Results for crystals of space group R3: band gaps

For 12 crystals of space group R3, the band gaps were calculated with revTPSS, using VASP, and the results are collected in the table. All calculations start from structures that were relaxed earlier with PBEsol. The column of mean atomic mass comes from the formula, not from the calculations.

| crystal | band gap (eV) | mean atomic mass (u) |
|---|---|---|
| AlGa2InSe6 | 0.00 | 75.51 |
| CdCoSn2O6 | 0.00 | 50.48 |
| Co3NiSi4 | 0.00 | 43.48 |
| Al2GaInSe6 | 0.52 | 71.23 |
| Hf3Ge3N8 | 1.32 | 61.82 |
| AlGa2InS6 | 1.36 | 47.36 |
| AlIn3O6 | 1.86 | 46.74 |
| KNaNb2O6 | 2.31 | 34.39 |
| Li2NbSbO6 | 2.95 | 32.45 |
| NaLiTaNbO6 | 3.30 | 39.98 |
| Sc3GaO6 | 4.55 | 30.06 |
| YSc2AlO6 | 4.61 | 30.18 |

For the 7 crystals that contain oxygen, the band gap averages 2.80 eV. The others average 0.64 eV. In most pairs of crystals, the one with the larger band gap has the lower mean atomic mass. Hf3Ge3N8 and Co3NiSi4 go against this tendency: Hf3Ge3N8 has the larger band gap (1.32 eV against 0.00 eV), yet its mean atomic mass is higher, 61.82 u against 43.48 u.